For 11 crystals of space group P3m1 that contain sulfur, we calculated the density and lattice parameter a with rev-vdW-DF2, using VASP. The results are collected in the following table. The column with the mean atomic mass needs no calculation, since the formula alone determines it.

\begin{tabular}{lrrr}
\hline
crystal & density (g/cm³) & a (Å) & mean atomic mass (u) \\
\hline
VMoSe2S2 & 5.434 & 3.2371 & 61 \\
W4Te2Se3S3 & 8.854 & 3.3045 & 110 \\
W3MoTe4S4 & 8.327 & 3.3437 & 107 \\
NbReSe2S2 & 7.030 & 3.3529 & 84 \\
ZrTi2Se3S3 & 4.532 & 3.5313 & 58 \\
Re4Te7S & 9.411 & 3.5856 & 139 \\
NbSn3Se3S5 & 5.191 & 3.5953 & 71 \\
Pt3SeS5 & 8.198 & 3.6161 & 92 \\
Pt3Te2Se2S2 & 9.314 & 3.8278 & 118 \\
Sn4Te4SeS3 & 5.858 & 3.9272 & 97 \\
GaIn3Te2S2 & 5.064 & 4.0587 & 92 \\
\hline
\end{tabular}

In this table, the lattice parameter a and the mean atomic mass show no clear relation. Looking at the lattice parameter a column, the values range from 3.2371 Å for VMoSe2S2 up to 4.0587 Å for GaIn3Te2S2.

These calculations say nothing about whether every crystal here can be made, and some are known only on paper.